# Defect formation energy, outward shift of the neighbours and maximum shift of a host atom of point defects in crystals that contain niobium

Listed here are 7 point defects in crystals that contain niobium with their defect formation energy, outward shift of the neighbours and maximum shift of a host atom, as calculated with MACE-MPA-0 in MACE 0.3.16.

```
crystal	crystal structure	defect	defect formation energy (eV)	mean outward shift of neighbours (Å)	max. shift of a host atom (Å)
NbWS4	–	S vacancy (next to 2 Nb and 1 W), sheet, cell of 35 atoms	2.62	0.123	0.19
HfNbN2	P-3m1	Nb vacancy, cell of 31 atoms	2.26	0.061	0.08
TaNbCo4	F-43m	Nb vacancy, cell of 23 atoms	2.83	-0.048	0.28
TiTa2NbAl12	Pmmm	Nb-on-Al antisite (site 1 of 6), cell of 32 atoms	1.35	0.025	0.06
TiNbAl6	C2/m	Nb-on-Al antisite (next to 8 Al, 3 Nb and 1 Ti), cell of 24 atoms	1.41	0.003	0.05
HfTiNbN3	I4mm	Nb-on-Ti antisite, cell of 30 atoms	1.29	0.066	0.11
TiNb2MoN4	P-3m1	Nb-on-Mo antisite, cell of 32 atoms	-1.41	0.016	0.02
```

Of the crystals listed, the Nb vacancy in TaNbCo4 has the largest maximum shift of a host atom, 0.28 Å, and the Nb-on-Mo antisite in TiNb2MoN4 the smallest, 0.02 Å. Where one crystal has a larger maximum shift of a host atom than another, its defect formation energy is usually higher too. Compare the Nb-on-Ti antisite in HfTiNbN3 and the Nb-on-Al antisite in TiNbAl6. Although the maximum shift of a host atom of the Nb-on-Ti antisite in HfTiNbN3 (0.11 Å) is larger than that of the Nb-on-Al antisite in TiNbAl6 (0.05 Å), the defect formation energy of the Nb-on-Ti antisite in HfTiNbN3 (1.29 eV) is lower than that of the Nb-on-Al antisite in TiNbAl6 (1.41 eV). I compared the 4 crystals that contain titanium with the remainder. Their mean maximum shift of a host atom is 0.06 Å, that of the others 0.18 Å.

All defects here are neutral. Their energies refer to atoms exchanged with the pure elements.